# Crystals of four elements: bulk modulus, longitudinal speed of sound, elastic constant C13 and Poisson's ratio

Data: bulk modulus, longitudinal speed of sound, elastic constant C13 and Poisson's ratio of 10 crystals of four elements, each value calculated in UPET with PET-OMat-S.

| crystal | structure | bulk modulus (GPa) | longitudinal speed of sound (km/s) | C13 (GPa) | Poisson's ratio |
|---|---|---|---|---|---|
| TiTa2Nb2N5 | P-6m2 | 309.67 | 7.555 | 139.2 | 0.23 |
| TiNb2MoN4 | P3m1 | 301.11 | 8.624 | 168.7 | 0.23 |
| Hf2NbMoN4 | P3m1 | 266.07 | 6.430 | 204.8 | 0.27 |
| TaNbMoC2 | R3m | 265.33 | 6.424 | 188.0 | 0.30 |
| ZrTi2NbN4 | P4/mmm | 262.31 | 8.315 | 123.8 | 0.27 |
| Mn4GaCo2Si | P-4m2 | 185.14 | 6.420 | 140.1 | 0.26 |
| Si5Ge3Sn3C5 | R3m | 102.12 | 6.198 | 55.0 | 0.25 |
| AlCd2AgO4 | I-42m | 99.57 | 4.704 | 88.9 | 0.39 |
| InAu2SnSb | P3m1 | 59.03 | 2.544 | 52.4 | 0.47 |
| In4SbAsP2 | P-4m2 | 47.64 | 4.002 | 37.4 | 0.28 |

In most cases, a crystal whose bulk modulus is higher also has a higher longitudinal speed of sound. Hf2NbMoN4 and ZrTi2NbN4 run against this tendency. Hf2NbMoN4 has the higher bulk modulus, 266.07 GPa against 262.31 GPa, but its longitudinal speed of sound, 6.430 km/s, is lower than the 8.315 km/s of ZrTi2NbN4. The 5 crystals that contain niobium have a mean bulk modulus of 280.90 GPa. The others have a mean of 98.70 GPa. The highest bulk modulus belongs to TiTa2Nb2N5 (309.67 GPa), the lowest bulk modulus to In4SbAsP2 (47.64 GPa).